The table lists the minimum direct gap and bulk modulus of 6 crystals that contain germanium. All values were calculated with LAK in VASP 6.6.1.

| crystal | minimum direct gap (eV) | bulk modulus (GPa) |
|---|---|---|
| Zr3GeO8 (P-43m) | 4.50 | 228.16 |
| HfSi2GeO8 (Immm) | 3.34 | 265.67 |
| ZrGeO3 (cubic perovskite) | 2.18 | 164.77 |
| Si3Ge (P-4m2) | 1.28 | 89.62 |
| TiGeO3 (cubic perovskite) | 2.62 | 186.89 |
| GeTe (rock salt) | 0.21 | 42.79 |

The largest minimum direct gap in the table belongs to Zr3GeO8, with 4.50 eV. The smallest belongs to GeTe, with 0.21 eV. The table shows a tendency. A larger minimum direct gap usually comes with a higher bulk modulus. Zr3GeO8 and HfSi2GeO8 go against this tendency. Zr3GeO8 has the larger minimum direct gap, 4.50 eV against 3.34 eV. Yet its bulk modulus is lower, 228.16 GPa against 265.67 GPa.